Below, 6 crystals of space group Pmma that contain tungsten are listed together with their lattice parameter a and lattice parameter b. All values were computed in the unnamed plane-wave code with HSE06.

```
crystal  a (Å)   b (Å)
CuW      4.358  2.6883
NiW      4.256  2.6171
IrW      4.442  2.7574
VWB4     3.027  3.0945
RuW      4.365  2.8283
CoW      4.251  2.6191
```

The lattice parameter a shows no systematic dependence on the lattice parameter b for these crystals. The largest lattice parameter a in the table belongs to IrW (4.442 Å), the smallest lattice parameter a to VWB4 (3.027 Å).